### Calculated change in volume per atom and distance to the site's neighbours of point defects in crystals that contain selenium

The table below lists 6 point defects in crystals that contain selenium with their change in volume per atom and distance to the site's neighbours, all calculated with PW91 in SIESTA.

```
crystal    crystal structure                                                              defect  change in volume (%)  mean distance to neighbours (Å)
ZnHgSe2                  R3m  In-doped, −1% biaxial strain in the (0001) plane, cell of 28 atoms                  0.84                           2.6630
Zn5Hg3Se8                 Pm                                                            6.25% As                 -0.58                           2.5130
Cd2SeS                  P3m1                                                            5.56% Ag                 -0.47                           2.6326
Zn8SeS7                   Pm                                                            12.5% Al                  2.12                           2.3436
PdSeO4                  C2/c                                                              25% Ag                 -1.34                           2.2280
Zn2SeS                Pmn2_1                                                            12.5% As                  0.96                           2.4324
```

There is no clear trend between the change in volume per atom and the distance to the site's neighbours here. The distance to the site's neighbours ranges from 2.2280 Å for PdSeO4 with 25% Ag up to 2.6630 Å for In-doped ZnHgSe2.